### A comparison of longitudinal speed of sound, Poisson's ratio and Debye temperature for crystals of three elements

In the following table I have gathered the longitudinal speed of sound, Poisson's ratio and Debye temperature of 10 crystals of three elements, which were obtained from PBEsol calculations carried out in VASP.

```
crystal            longitudinal speed of sound (km/s)  Poisson's ratio  elastic Debye temperature (K)
Sr2SeS (P4/mmm)                                 4.659           0.2339                         297.28
NaLi2Pb (Heusler)                               3.059           0.2241                         218.09
In2SbAs (Pmn2_1)                                3.731           0.2951                         212.01
Mg2HgAs2 (P3m1)                                 3.708           0.3482                         215.48
Sc2TeS2 (Immm)                                  4.985           0.2492                         329.29
CsMgBi (P4/nmm)                                 2.430           0.2358                         140.97
CdSnO3 (R3c)                                    5.903           0.3081                         446.03
FeSeS (P2/m)                                    6.873           0.1979                         567.72
Sc4Sb3As (Pm-3m)                                4.845           0.2737                         313.35
Na3SbTe4 (I-43m)                                2.370           0.3657                         116.71
```

The two ends of the range of longitudinal speed of sound are FeSeS, with the highest longitudinal speed of sound of 6.873 km/s, and Na3SbTe4, with the lowest longitudinal speed of sound of 2.370 km/s. In most cases, the crystals with a higher longitudinal speed of sound are also the ones whose Debye temperature is higher, so the two properties tend to rise together.

Not all crystals fit this pattern, as the case of In2SbAs and NaLi2Pb shows: the longitudinal speed of sound of In2SbAs is higher (3.731 km/s against 3.059 km/s), while its Debye temperature is lower (212.01 K against 218.09 K). A mean longitudinal speed of sound of 5.506 km/s is found for the 3 crystals that contain sulfur, against 3.721 km/s for all the others.